Table of effective electron mass, mean nearest-neighbour distance and band gap for crystals that contain sodium

For this table I ran GPAW with r2SCAN on 13 crystals that contain sodium and took their effective electron mass, mean nearest-neighbour distance and band gap from the output.

```
crystal               electron mass (mₑ)  mean nearest-neighbour distance (Å)  band gap (eV)
Rb2NaYF6 (Fm-3m)                    0.51                                 2.36           7.59
Na3InF6 (Fm-3m)                     0.58                                 2.25           5.70
NaPF4 (Cmcm)                        1.39                                 1.77           4.11
K3NaH4 (Pmmm)                       0.51                                 2.65           3.34
NaI (CsCl type)                     0.27                                 3.50           3.07
Na6ZnS4 (P6_3mc)                    0.30                                 2.59           2.73
Na2Te (antifluorite)                0.24                                 3.15           2.66
Na12Zn2SeS7 (P3m1)                  0.29                                 2.61           2.60
NaAgCl2 (P3m1)                      0.43                                 2.78           2.55
NaCuH2S2 (Pccm)                     0.41                                 1.76           2.03
Na2HgSe2 (I4/mmm)                   0.30                                 2.67           1.45
CsNa2P (Heusler)                    0.35                                 3.28           1.36
NaLi2Sb (Heusler)                   0.28                                 2.95           1.20
```

The mean nearest-neighbour distance ranges from 1.76 Å for NaCuH2S2 up to 3.50 Å for NaI. There is a loose tendency for crystals with a larger mean nearest-neighbour distance to have a smaller effective electron mass. Compare NaAgCl2 with Na6ZnS4. The mean nearest-neighbour distance of NaAgCl2 is 2.78 Å, that of Na6ZnS4 2.59 Å, but the effective electron mass of NaAgCl2, 0.43 mₑ, is larger than that of Na6ZnS4, 0.30 mₑ. I find almost equal mean nearest-neighbour distances for NaPF4 and NaCuH2S2, 1.77 Å and 1.76 Å, yet the effective electron mass is 1.39 mₑ for one and 0.41 mₑ for the other.